This table reports calculated volume per atom and band gap for 13 crystals that contain barium. The calculations used r2SCAN in VASP 6.6.1. Unlike the other quantities, the mean atomic mass is obtained from the formula rather than from the calculations.

```
crystal         structure  volume per atom (Å³)  mean atomic mass (u)  band gap (eV)
Ba6GeSnO2           Fm-3m                  31.9                 104.7          0.000
BaBr2                Pnma                  34.5                  99.0          4.804
Ba2PBr               R-3m                  37.6                  96.4          1.510
BaO              P4_2/mnm                  27.0                  76.7          1.978
Ba3Al2Si2            Immm                  31.6                  74.6          0.000
BaSrPb2O6            Imm2                  15.4                  73.5          0.480
Ba3WO6                R-3                  18.5                  69.2          3.421
BaSi2                Pnma                  29.5                  64.5          1.036
BaCaHf2O6           I-42m                  13.6                  63.0          4.689
Ba2ScBiO6           Fm-3m                  14.8                  62.5          2.304
Ba2Ca2Cu3HgO8      P4/mmm                  14.9                  54.6          0.000
BaGeO3         P2_12_12_1                  17.1                  51.6          4.312
BaLaCuBO5            P4bm                  13.0                  47.8          0.000
```

The volume per atom of Ba2PBr, 37.6 Å³, is the largest volume per atom in the set. At the other end lies BaLaCuBO5, with 13.0 Å³. For the majority of entries, a larger volume per atom is accompanied by a higher mean atomic mass. BaGeO3 and BaCaHf2O6 run counter to this trend. The volume per atom is 17.1 Å³ for BaGeO3 and 13.6 Å³ for BaCaHf2O6, whereas the mean atomic mass is 51.6 u and 63.0 u, so that the mean atomic mass of BaGeO3 is lower despite its larger volume per atom. Another exception is found in Ba2PBr relative to Ba6GeSnO2: the volume per atom is larger for Ba2PBr (37.6 Å³ versus 31.9 Å³), whereas the mean atomic mass is lower for Ba2PBr (96.4 u versus 104.7 u). With almost equal volume per atom, 31.9 Å³ for Ba6GeSnO2 and 31.6 Å³ for Ba3Al2Si2, the two crystals still differ markedly in mean atomic mass, at 104.7 u and 74.6 u. A mean volume per atom of 18.5 Å³ is found for the 9 crystals that contain oxygen, against 33.3 Å³ for the rest.